### Ionisation energy, minimum direct gap and electron affinity of films with (010) faces

The table below lists ionisation energy, minimum direct gap and electron affinity for 8 films with (010) faces, calculated with HSEsol in the unnamed code. The structures used were those relaxed previously with PBEsol, a separate method.

```
crystal             crystal structure    film  ionisation energy (eV)  minimum direct gap (eV)  electron affinity (eV)
YScN2(010)                       C2/m   6.6 Å                    3.52                     1.90                    1.62
Sc3AlN4(010)                     C2/m   6.2 Å                    4.05                     2.29                    1.97
GaIn2Sb2As(010)                  Imm2  13.3 Å                    4.80                     0.55                    4.24
BaSrZn2S2O2(010)                 Amm2   5.8 Å                    5.48                     3.17                    2.31
NaLi2Sc3N3Cl3(010)                 Cm  15.0 Å                    5.59                     3.91                    1.74
ZrTiPb2O6(010)                   Amm2  16.0 Å                    6.21                     3.42                    2.80
Na2Ag3Cl5(010)                   C2/m   5.9 Å                    6.29                     3.43                    2.90
NbAlO4(010)                      Pnc2   6.9 Å                    8.70                     4.26                    4.44
```

The electron affinity ranges from 1.62 eV for YScN2(010) to 4.44 eV for NbAlO4(010). In general, the ionisation energy is higher where the electron affinity is larger. An exception is found in GaIn2Sb2As(010) and NaLi2Sc3N3Cl3(010): the electron affinity of GaIn2Sb2As(010) is larger (4.24 eV against 1.74 eV), but its ionisation energy of 4.80 eV is lower than the 5.59 eV of NaLi2Sc3N3Cl3(010). The 3 crystals that contain nitrogen have a mean electron affinity of 1.78 eV. The others have a mean of 3.34 eV.